Calculated with PBEsol+D3(BJ) in GPAW 26.7.0, the band gap, mean nearest-neighbour distance and density of 15 crystals that contain aluminium are collected in the table below. Mean atomic masses in the table follow directly from the formulas and are not results of the calculations.

```
crystal            structure  band gap (eV)  mean atomic mass (u)  mean nearest-neighbour distance (Å)  density (g/cm³)
Al2Te3                    R3           0.59                  87.4                               2.5643             4.96
Al2SbAs                  R3m           0.57                  62.7                               2.4938             4.13
AlGaIn2As4             P-42m           0.43                  78.3                               2.4876             5.27
Al2InAs3               I-4m2           1.17                  65.6                               2.4693             4.57
Al4GaInAs6              C222           1.30                  61.8                               2.4523             4.45
Al3Cu2                 P-3m1           0.00                  41.6                               2.4286             4.92
Al4SbAs2P               Pmm2           0.56                  51.3                               2.4235             3.70
ZnAlAsSe                 R3m           1.45                  61.6                               2.4075             4.65
AlGa2SbP4              P-4m2           0.00                  51.5                               2.3950             3.89
Al3GaP4                P-43m           1.47                  34.3                               2.3522             2.84
AlGa2As2N              I-4m2           0.00                  55.0                               2.2358             5.03
LaAlO3      cubic perovskite           3.45                  42.8                               2.0334             6.70
AlGa2N3               Cmc2_1           2.63                  34.7                               1.9082             5.15
AlBAsN                 P-6m2           0.45                  31.7                               1.8757             3.60
AlCuO2              P6_3/mmc           1.96                  30.6                               1.8682             5.18
```

The mean atomic mass and the mean nearest-neighbour distance tend to rise together: crystals with a higher mean atomic mass mostly show a larger mean nearest-neighbour distance. The tendency does not hold for AlGa2As2N and Al3Cu2. Of the two, AlGa2As2N has the higher mean atomic mass (55.0 u against 41.6 u), while its mean nearest-neighbour distance is smaller: 2.2358 Å against 2.4286 Å. Likewise, LaAlO3 has a higher mean atomic mass than Al3GaP4 (42.8 u and 34.3 u, respectively), but the mean nearest-neighbour distance of LaAlO3 is smaller, at 2.0334 Å against 2.3522 Å. The mean nearest-neighbour distance ranges from 1.8682 Å for AlCuO2 to 2.5643 Å for Al2Te3.